Computed density and volume per atom for crystals that contain sulfur

The density and volume per atom shown here for 14 crystals that contain sulfur come from SevenNet-0 calculations run in SevenNet 0.13.0. Unlike the other columns, the mean atomic mass is simply worked out from each formula.

| crystal | structure | density (g/cm³) | mean atomic mass (u) | volume per atom (Å³) |
|---|---|---|---|---|
| Na3BS3 | C2/c | 2.0 | 25 | 21.173 |
| NiH2SO5 | C2/c | 3.2 | 19 | 9.833 |
| Cs2Al2SO3 | R-3m | 4.0 | 50 | 20.990 |
| MnCdS2 | I-42d | 4.0 | 58 | 23.949 |
| Ga3InGe2S8 | C222 | 4.1 | 52 | 20.879 |
| Zn4S3O | P-43m | 4.3 | 47 | 18.003 |
| TiSn3TeS7 | R3m | 4.3 | 63 | 24.241 |
| TiS | rock salt | 4.3 | 40 | 15.351 |
| Ti2S | CdI2 type | 4.3 | 43 | 16.267 |
| Zn4Se3S | Cm | 4.8 | 66 | 22.793 |
| Co3S4 | Fd-3m | 5.0 | 44 | 14.373 |
| AgHgAsS3 | Cc | 5.5 | 80 | 23.992 |
| Ag2S | Cmcm | 6.2 | 83 | 22.132 |
| Zn4Bi2S | P4/mmm | 6.7 | 102 | 25.305 |

On the whole, a larger volume per atom goes along with a higher mean atomic mass in this table. Compare Na3BS3 with Zn4S3O. Although the volume per atom of Na3BS3 is larger (21.173 Å³ against 18.003 Å³), its mean atomic mass is lower, at 25 u against 47 u. The same happens with TiSn3TeS7 and Ag2S: TiSn3TeS7 has the larger volume per atom, 24.241 Å³ versus 22.132 Å³, while its mean atomic mass is lower, 63 u versus 83 u. The largest volume per atom in the table belongs to Zn4Bi2S, at 25.305 Å³, and the smallest volume per atom belongs to NiH2SO5, at 9.833 Å³. For the 3 crystals that contain oxygen, the mean volume per atom comes to 16.275 Å³. The remaining crystals average 20.950 Å³.